## Films that contain oxygen: band gap, electron affinity, ionisation energy and surface energy

For each of 12 films that contain oxygen, the file records the band gap, electron affinity, ionisation energy and surface energy as calculated with r2SCAN using GPAW 26.7.0.

| crystal | crystal structure | film | band gap (eV) | electron affinity (eV) | ionisation energy (eV) | surface energy (J/m²) |
|---|---|---|---|---|---|---|
| TaAlO4(100) | C2/m | 5.8 Å | 4.830 | 3.131 | 7.96 | 0.769 |
| Al2Ge2O7(001) | C2/c | 9.1 Å | 4.216 | 4.070 | 8.29 | 1.338 |
| NbAlO4(001) | C2/m | 6.2 Å | 4.147 | 2.976 | 7.12 | 0.846 |
| NbVO5(010) | Cm | 7.4 Å | 2.264 | 5.009 | 7.27 | 0.513 |
| Hf2N2O(101) | I4/mmm | 7.4 Å | 3.016 | 2.182 | 5.20 | 1.168 |
| CuRhO2(11-20) | R-3m | 6.1 Å | 0.264 | 4.348 | 4.61 | 1.438 |
| ZrGeO4(001) | I4_1/a | 7.9 Å | 4.494 | 3.333 | 7.83 | 1.139 |
| MgHf2O5(001) | Cmcm | 15.5 Å | 4.228 | 1.423 | 5.65 | 1.923 |
| In2O3(0001) | R-3c | 7.4 Å | 2.081 | 4.637 | 6.72 | 1.273 |
| KNO3(11-20) | R3m | 5.5 Å | 3.920 | 2.493 | 6.41 | 0.226 |
| Cu2O(111) | Pn-3m | 4.9 Å | 0.955 | 4.325 | 5.28 | 0.952 |
| Na3BiO4(100) | I-42m | 13.1 Å | 1.218 | 4.883 | 6.10 | 0.794 |

At 4.830 eV, the band gap of TaAlO4(100) is the largest in the table, whereas that of CuRhO2(11-20), at 0.264 eV, is the smallest. Sorting the table by ionisation energy shows that the band gap is mostly larger where the ionisation energy is higher, though not in every case. One counter-example is NbVO5(010), whose ionisation energy of 7.27 eV is higher than the 5.65 eV of MgHf2O5(001). Even so, its band gap is smaller, at 2.264 eV compared with 4.228 eV.